### Calculated surface energy and density of states near the Fermi level for films that contain silicon

Listed here are 16 films that contain silicon with their surface energy and density of states near the Fermi level. These are calculated values, obtained with PBEsol in GPAW 26.7.0, not measurements.

| crystal | crystal structure | film | surface energy (J/m²) | DOS within 0.2 eV of the Fermi level (states/eV per atom) |
|---|---|---|---|---|
| Si3Sn2C(010) | Imm2 | 5.9 Å | 0.965 | 0.7 |
| Pt2Si(101) | I4/mmm | 6.6 Å | 1.471 | 0.2 |
| ZrCuSiAs(100) | P4/nmm | 9.1 Å | 1.837 | 0.4 |
| TiMoSi2(100) | Pmn2_1 | 3.9 Å | 2.200 | 0.9 |
| NbWSi4(010) | P2_1/m | 9.1 Å | 2.370 | 0.6 |
| MnSiSb2(11-20) | P3m1 | 8.1 Å | 0.278 | 0.7 |
| NbSiC2(11-20) | P6_3mc | 8.0 Å | 1.936 | 0.4 |
| VW2Si6(001) | Immm | 19.0 Å | 3.042 | 0.4 |
| SiGeP2(010) | Cm | 8.6 Å | 0.980 | 0.2 |
| Zr2SiC(010) | Pmc2_1 | 10.1 Å | 2.229 | 0.5 |
| CaSi2(10-11) | R-3m | 6.5 Å | 0.990 | 0.4 |
| ZrRuSi2(010) | Pmc2_1 | 21.2 Å | 2.708 | 0.6 |
| ZrTaIr2Si2(100) | Pmn2_1 | 7.7 Å | 2.933 | 0.7 |
| TiPtSi2(010) | P2_1/m | 7.4 Å | 1.908 | 0.8 |
| ZrTiSi4(001) | P2/c | 6.4 Å | 2.212 | 0.5 |
| VCoSi(100) | Pnma | 11.8 Å | 3.451 | 0.7 |

The surface energy ranges from 0.278 J/m² for MnSiSb2(11-20) to 3.451 J/m² for VCoSi(100). For these crystals the surface energy and the density of states near the Fermi level appear unrelated, at least in any way that is clear from the table. Although the surface energy of Si3Sn2C(010) (0.965 J/m²) is close to that of SiGeP2(010) (0.980 J/m²), their densities of states near the Fermi level are well apart, at 0.7 states/eV per atom and 0.2 states/eV per atom.